# Computed ionisation energy and minimum direct gap for films with (11-20) faces

We calculated the ionisation energy and minimum direct gap of 12 films with (11-20) faces with HSE06@PBE, using GPAW, and list them in the following table. Before the property calculations, each structure was relaxed with PBE.

| crystal | crystal structure | film | ionisation energy (eV) | minimum direct gap (eV) |
|---|---|---|---|---|
| CsNaCl2(11-20) | R-3m | 11.1 Å | 6.6 | 5.42 |
| LiAlO2(11-20) | R-3m | 7.1 Å | 7.0 | 4.90 |
| Mg2SeS(11-20) | P3m1 | 10.4 Å | 6.9 | 3.93 |
| YBiO3(11-20) | P3m1 | 7.5 Å | 5.2 | 3.91 |
| ZnTe(11-20) | wurtzite | 4.3 Å | 6.2 | 3.48 |
| MgSiN2(11-20) | P3m1 | 7.8 Å | 5.7 | 2.98 |
| CdHgS2(11-20) | P3m1 | 8.4 Å | 6.6 | 2.15 |
| BaAg2S2(11-20) | P-3m1 | 6.6 Å | 4.8 | 2.14 |
| Al2InAs3(11-20) | P3m1 | 8.3 Å | 5.6 | 2.00 |
| SiGe(11-20) | P3m1 | 7.9 Å, H-capped | 5.0 | 1.82 |
| InBSbP(11-20) | P3m1 | 3.9 Å | 5.5 | 1.51 |
| KBiS2(11-20) | R-3m | 6.2 Å | 4.7 | 1.44 |

Crystals with a larger minimum direct gap tend to have a higher ionisation energy as well. Exceptions exist. One is YBiO3(11-20), whose minimum direct gap of 3.91 eV is larger than the 2.15 eV of CdHgS2(11-20), while its ionisation energy of 5.2 eV is lower than the 6.6 eV of CdHgS2(11-20). LiAlO2(11-20) has the highest ionisation energy (7.0 eV) and KBiS2(11-20) the lowest ionisation energy (4.7 eV). CdHgS2(11-20) and BaAg2S2(11-20) have nearly the same minimum direct gap, 2.15 eV and 2.14 eV, but their ionisation energy differs clearly, 6.6 eV against 4.8 eV.